**A look at shear modulus, transverse speed of sound, elastic constant C12 and elastic constant C44 in crystals that contain platinum**

The table below lists the shear modulus, transverse speed of sound, elastic constant C12 and elastic constant C44 of 8 crystals that contain platinum, all calculated with MACE-MPA-0 in MACE.

| crystal | structure | shear modulus (GPa) | transverse speed of sound (km/s) | C12 (GPa) | C44 (GPa) |
|---|---|---|---|---|---|
| GdPt3 | Cu3Au type | 68.74 | 2.00 | 144 | 81.61 |
| CdPt3 | Cu3Au type | 58.03 | 1.82 | 146 | 77.83 |
| TiPt3 | Cu3Au type | 111.98 | 2.56 | 191 | 129.73 |
| Pt6SiGe2 | P-6 | 21.52 | 1.16 | 201 | 42.47 |
| Co3Pt | Cu3Au type | 115.53 | 3.03 | 161 | 144.48 |
| PaPt3 | P6_3/mmc | 61.25 | 1.81 | 199 | 51.42 |
| Fe5Co4Pt | P4/mmm | 81.46 | 2.90 | 142 | 127.82 |
| PtIr3 | Cu3Au type | 172.54 | 2.80 | 282 | 196.77 |

Looking at transverse speed of sound alone, Co3Pt leads with 3.03 km/s, and Pt6SiGe2 trails with 1.16 km/s. By and large, the higher the elastic constant C44, the higher the transverse speed of sound. TiPt3 and Fe5Co4Pt go against this tendency. TiPt3 has the higher elastic constant C44 (129.73 GPa against 127.82 GPa), yet its transverse speed of sound is lower than that of Fe5Co4Pt: 2.56 km/s compared with 2.90 km/s.